Data for crystals that contain indium: calculated band gaps

Listed here are 10 crystals that contain indium with their band gaps. These are calculated values, obtained with HSE06 in the unnamed code, not measurements. Before these calculations, the structures had been relaxed with another method, r2SCAN. Unlike the other columns, the mean atomic mass was not calculated but simply taken from the formula.

| crystal | mean atomic mass (u) | band gap (eV) |
|---|---|---|
| GaIn3As4 (R3m) | 89.2 | 0.34 |
| ScIn3O6 (R3) | 48.5 | 3.71 |
| In2Cu3Ag (P3m1) | 88.0 | 0.00 |
| InCuSe2 (R3m) | 84.1 | 0.00 |
| InAu3 (Pmm2) | 176.4 | 0.00 |
| In2Ir (antifluorite) | 140.6 | 0.00 |
| AlGa2InAs4 (P3m1) | 72.6 | 1.07 |
| Ga5InN6 (P3m1) | 45.6 | 1.99 |
| In2O3 (P-3m1) | 55.5 | 2.19 |
| Al2InB3SbAs5 (Cm) | 58.1 | 1.01 |

The band gap and the mean atomic mass tend to run in opposite directions here. Where the band gap is larger, the mean atomic mass is mostly lower. One exception is GaIn3As4. Its band gap is larger than that of InCuSe2 (0.34 eV against 0.00 eV), yet its mean atomic mass is higher (89.2 u against 84.1 u).